# Table of mean nearest-neighbour distance and density for crystals of three elements

For 16 crystals of three elements, the mean nearest-neighbour distance and density were calculated with PBE using VASP 6.6.1. The results are collected in the following table. Unlike the other columns, the mean atomic mass is derived from the formula alone and not from the calculations.

| crystal | structure | mean nearest-neighbour distance (Å) | mean atomic mass (u) | density (g/cm³) |
|---|---|---|---|---|
| Li2InPb | Pmmm | 3.013 | 84 | 6.543 |
| RbSrCl3 | P4/mbm | 2.996 | 56 | 2.647 |
| LaAlNi | P-62m | 2.787 | 75 | 6.130 |
| In8Sb5As3 | Pm | 2.751 | 110 | 5.381 |
| Ta2NbSi6 | C2/m | 2.686 | 69 | 7.782 |
| TaSiAs | P4/nmm | 2.621 | 95 | 9.626 |
| BaNi2Ge2 | I4/mmm | 2.596 | 80 | 6.399 |
| Li3Zn3Cu2 | P4mm | 2.592 | 43 | 5.156 |
| Nb3WSi4 | Pm | 2.537 | 72 | 7.817 |
| ZnFe2Ge | P4/mmm | 2.480 | 62 | 8.529 |
| Na7LiO4 | P-43m | 2.355 | 19 | 2.316 |
| Mg2InN | Cmcm | 2.340 | 44 | 4.233 |
| ZnCuS2 | Pmc2_1 | 2.290 | 48 | 4.219 |
| Al2PCl | Pmn2_1 | 2.261 | 30 | 1.833 |
| HfTiO4 | I4_1/a | 1.905 | 48 | 7.441 |
| Zr2GeO6 | C222 | 1.849 | 39 | 2.853 |

Crystals with a higher mean atomic mass tend to have a larger mean nearest-neighbour distance as well, although the relation is not strict. Against this tendency, BaNi2Ge2 has a higher mean atomic mass than RbSrCl3 (80 u and 56 u) but a smaller mean nearest-neighbour distance (2.596 Å and 2.996 Å). The largest mean nearest-neighbour distance in the table belongs to Li2InPb (3.013 Å), whereas the smallest mean nearest-neighbour distance is found for Zr2GeO6 (1.849 Å).